**Films that contain titanium: mean nearest-neighbour distance and surface energy**

Using the unnamed code with r2SCAN+SOC, we calculated the mean nearest-neighbour distance and surface energy of 7 films that contain titanium. Here are the numbers.

| crystal | crystal structure | film | mean nearest-neighbour distance (Å) | surface energy (J/m²) |
|---|---|---|---|---|
| Hf2TiCN2(001) | I4/mmm | 6.9 Å | 2.17 | 1.207 |
| TiMo8(110) | I4/mmm | 13.3 Å | 2.68 | 2.997 |
| TiRu2Si(110) | Heusler | 18.9 Å | 2.55 | 2.690 |
| HfTi4N4(001) | I4/m | 6.3 Å | 2.06 | 1.584 |
| TiMo(010) | Cmmm | 11.7 Å | 2.66 | 2.340 |
| Sr2TiO4(100) | I4/mmm | 9.7 Å | 2.09 | 1.165 |
| Ti3Sn(10-11) | P6_3/mmc | 3.4 Å | 2.64 | 1.941 |

As a rule of thumb for this table, the higher the surface energy, the larger the mean nearest-neighbour distance, although the trend is not strict. One exception is TiRu2Si(110) compared with TiMo(010): TiRu2Si(110) has the higher surface energy of the two (2.690 J/m² against 2.340 J/m²), yet its mean nearest-neighbour distance is smaller (2.55 Å against 2.66 Å). Looking at the mean nearest-neighbour distance, TiMo8(110) comes out on top with 2.68 Å, and HfTi4N4(001) comes last with 2.06 Å.